# Films with (010) faces that contain silicon: surface energy and density of states near the Fermi level

This table gives surface energy and density of states near the Fermi level for 10 films with (010) faces that contain silicon. They were computed in CP2K at the LDA level.

```
crystal          crystal structure    film  surface energy (J/m²)  DOS within 0.2 eV of the Fermi level (states/eV per atom)
MnCoSi(010)                   Pnma   5.3 Å                    2.9                                                      0.741
TiCoNi2Si2(010)             Pmc2_1   6.8 Å                    2.7                                                      0.830
CoNi3Si2(010)               P2_1/m   3.7 Å                    2.7                                                      1.082
ZrNiSi2(010)                Pmn2_1  11.3 Å                    2.4                                                      0.473
TiSi2(010)                    Fddd  10.3 Å                    2.3                                                      0.525
TiMoSi2(010)                P2_1/m   4.0 Å                    2.2                                                      0.730
ZrTiSi2(010)                P2_1/m   3.7 Å                    2.2                                                      0.727
Ni2SiGe(010)                P2_1/m   6.7 Å                    2.1                                                      0.398
TiSi(010)                     Cmmm  12.3 Å                    1.5                                                      0.661
Si2Ge2SnC(010)                Imm2   7.7 Å                    1.2                                                      0.401
```

At 1.082 states/eV per atom, the density of states near the Fermi level of CoNi3Si2(010) is the highest in the table. The lowest is that of Ni2SiGe(010), at 0.398 states/eV per atom. A higher density of states near the Fermi level is, as a rule, accompanied by a higher surface energy.

TiMoSi2(010) departs from this pattern relative to ZrNiSi2(010). Its density of states near the Fermi level is higher, 0.730 states/eV per atom against 0.473 states/eV per atom, while its surface energy is lower, 2.2 J/m² against 2.4 J/m². Although their densities of states near the Fermi level are close (0.741 states/eV per atom for MnCoSi(010), 0.730 states/eV per atom for TiMoSi2(010)), the surface energy of MnCoSi(010) is 2.9 J/m² and that of TiMoSi2(010) is 2.2 J/m². The 3 crystals that contain cobalt have a mean density of states near the Fermi level of 0.884 states/eV per atom, the others one of 0.559 states/eV per atom.